# Films with (11-20) faces: ionisation energy and band gap

We calculated the ionisation energy and band gap of 9 films with (11-20) faces with TASK, using VASP. The table collects the results. The geometries come from an earlier relaxation with HSE06, not from the method used for the values.

| crystal | crystal structure | film | ionisation energy (eV) | band gap (eV) |
|---|---|---|---|---|
| MgS(11-20) | wurtzite | 10.1 Å | 6.807 | 5.832 |
| GaSiO3(11-20) | P-31m | 7.0 Å | 7.618 | 4.876 |
| ZnAlAsSe(11-20) | R3m | 4.0 Å | 6.112 | 3.695 |
| MgTe(11-20) | NiAs type | 10.5 Å | 5.645 | 2.944 |
| SrMg2As2(11-20) | P-3m1 | 17.6 Å | 4.316 | 2.638 |
| MgSnPbSe3(11-20) | P3m1 | 8.3 Å | 4.912 | 2.453 |
| BaMg2As2(11-20) | P-3m1 | 13.4 Å | 4.055 | 2.446 |
| MgZn2P2(11-20) | P-3m1 | 7.8 Å | 4.707 | 2.106 |
| AlCdAsSe(11-20) | R3m | 6.2 Å | 5.605 | 1.877 |

- The band gap ranges from 1.877 eV for AlCdAsSe(11-20) up to 5.832 eV for MgS(11-20).
- Crystals with a larger band gap mostly have a higher ionisation energy too.
- AlCdAsSe(11-20) and SrMg2As2(11-20) are one counterexample. The band gap of SrMg2As2(11-20) (2.638 eV) is larger than that of AlCdAsSe(11-20) (1.877 eV), but the ionisation energy of SrMg2As2(11-20) (4.316 eV) is lower than that of AlCdAsSe(11-20) (5.605 eV).